# Substitution energy, maximum gap near the Fermi level and distance to the site's neighbours of point defects in crystals that contain nitrogen

For 15 point defects in crystals that contain nitrogen I calculated the substitution energy, maximum gap near the Fermi level and distance to the site's neighbours with PBEsol, running the calculations in VASP. The table lists the results.

| crystal | crystal structure | defect | substitution energy (eV) | max. gap near the Fermi level (eV) | mean distance to neighbours (Å) |
|---|---|---|---|---|---|
| Si3N4 | P31c | B-doped, cell of 28 atoms | 2.677 | 4.49 | 1.5994 |
| LiSiNO | Pca2_1 | Ag-doped, cell of 32 atoms | 3.846 | 3.47 | 2.2399 |
| GaAl3N4 | P3m1 | Si-doped, cell of 32 atoms | 0.784 | 3.37 | 1.7732 |
| Si3Ge3N8 | P-6 | Ga-doped, cell of 28 atoms | 0.931 | 3.18 | 1.8819 |
| Si2GeN4 | Cc | O-doped, cell of 28 atoms | 0.568 | 2.94 | 1.8615 |
| Al7GaN8 | Cmmm | Cd-doped, cell of 32 atoms | 6.650 | 2.53 | 2.2083 |
| GaN | wurtzite | Mg-doped, cell of 36 atoms | 1.185 | 1.94 | 2.0415 |
| Ge3N4 | I-43d | Ga-doped, cell of 28 atoms | 0.639 | 1.77 | 1.9065 |
| Si3Sn3N8 | C2 | Al-doped, cell of 28 atoms | 0.451 | 1.25 | 1.9306 |
| LaBN2 | P-1 | C-doped, cell of 24 atoms | 4.199 | 1.15 | 1.5118 |
| Zr3Ge3N8 | R-3m | O-doped, cell of 28 atoms | -2.200 | 1.13 | 2.1492 |
| Sc2AlN3 | P-3m1 | Zn-doped, cell of 24 atoms | 3.874 | 0.55 | 2.1911 |
| Ga2InN3 | I-4m2 | Sn-doped, +2% biaxial strain in the (001) plane, cell of 30 atoms | 1.725 | 0.39 | 2.0986 |
| V3Ga3N8 | Pm | Si-doped, cell of 28 atoms | 1.585 | 0.35 | 1.8510 |
| Sc4AlN5 | I4/m | S-doped, cell of 30 atoms | 1.211 | 0.21 | 2.4036 |

I find the highest substitution energy for Cd-doped Al7GaN8 (6.650 eV) and the lowest substitution energy for O-doped Zr3Ge3N8 (-2.200 eV). I could not find a clear link between the distance to the site's neighbours and the substitution energy in these data. For the 4 crystals that contain germanium, the substitution energy averages -0.016 eV, against 2.562 eV for the remaining ones.